Point defects in crystals that contain lithium, calculated maximum atomic spin moment and maximum gap near the Fermi level

Below are maximum atomic spin moment and maximum gap near the Fermi level of 12 point defects in crystals that contain lithium. All values come from LDA calculations in VASP 6.6.1.

```
crystal    crystal structure                            defect  max. spin moment of an atom (μB)  max. gap near the Fermi level (eV)
LiAsO3                   R-3      Li vacancy, cell of 39 atoms                             0.072                                 3.8
Li6VBr8                Fm-3m        Te-doped, cell of 30 atoms                             2.298                                 1.0
Li2Si2O5                Ccc2        Cl-doped, cell of 36 atoms                             0.157                                 4.3
NaLi3S2                Fd-3m  F interstitial, cell of 25 atoms                             0.103                                 3.0
Li2TaSbO6                 R3      Sb vacancy, cell of 39 atoms                             0.756                                 2.3
LiAlO2                  R-3m        Cd-doped, cell of 64 atoms                             0.246                                 5.1
Li7TaO6                   R3                          7.14% Ni                             0.899                                 0.9
LiAlC2O6                 R-3         P-doped, cell of 40 atoms                             0.358                                 1.6
Li2NbBiO6                 R3        Zr-doped, cell of 40 atoms                             0.107                                 1.8
Li2MnO3                 C2/m        Pt-doped, cell of 36 atoms                             2.861                                 0.7
Li3FeF6                P-31m        Ni-doped, cell of 30 atoms                             4.010                                 1.1
Li2TaNbO6                 R3        Ti-doped, cell of 40 atoms                             0.126                                 3.3
```

The maximum gap near the Fermi level ranges from 0.7 eV for Pt-doped Li2MnO3 to 5.1 eV for Cd-doped LiAlO2. The maximum atomic spin moment and the maximum gap near the Fermi level largely run against each other: a larger maximum atomic spin moment usually comes with a smaller maximum gap near the Fermi level. Against this tendency, Cd-doped LiAlO2 has a larger maximum atomic spin moment than the F interstitial in NaLi3S2 (0.246 μB against 0.103 μB) and still a larger maximum gap near the Fermi level (5.1 eV against 3.0 eV).